The following 11 point defects in crystals that contain hafnium were calculated with PBEsol, using VASP. For each crystal the table shows the change in volume per atom, distance to the site's neighbours and maximum gap near the Fermi level.

```
crystal    crystal structure                                          defect  change in volume (%)  mean distance to neighbours (Å)  max. gap near the Fermi level (eV)
HfSnS4                  P2_1                      Sb-doped, cell of 24 atoms                 11.20                           2.5404                                0.24
ZrHf3O8                 Amm2                       V-doped, cell of 24 atoms                 −1.64                           1.8522                                2.24
Ba2HfTiO6              Fm-3m                      Sr-doped, cell of 40 atoms                 −0.65                           2.8390                                2.39
BaHf2PbO6               Pmm2                                         8.33% N                  1.04                           2.1473                                2.43
ZrHfGe2O8               P422                      Nb-doped, cell of 48 atoms                 −0.51                           2.1622                                2.72
HfCdB2O6                 R-3                      Ag-doped, cell of 40 atoms                 −0.23                           2.3298                                3.22
Ba2HfO4               I4/mmm                      Lu-doped, cell of 35 atoms                  1.14                           2.1613                                3.33
Zr4HfO10              I4/mmm                                         12.5% Y                  1.64                           2.2733                                3.33
HfO2                P4_2/nmc  25% F, +0.5% biaxial strain in the (001) plane                  0.74                           2.2437                                3.37
HfTi2O6                   C2                      Zr-doped, cell of 36 atoms                  0.28                           1.9546                                3.78
KLaHf2O6               I-42m                      Na-doped, cell of 40 atoms                 −0.51                           3.1203                                4.08
```

Na-doped KLaHf2O6 has the largest maximum gap near the Fermi level in the table (4.08 eV), and Sb-doped HfSnS4 the smallest (0.24 eV). Sorting the table by maximum gap near the Fermi level does not bring the distance to the site's neighbours into any recognizable order. Although the maximum gap near the Fermi level of Sr-doped Ba2HfTiO6 (2.39 eV) is close to that of BaHf2PbO6 with 8.33% N (2.43 eV), their distances to the site's neighbours differ clearly, at 2.8390 Å and 2.1473 Å.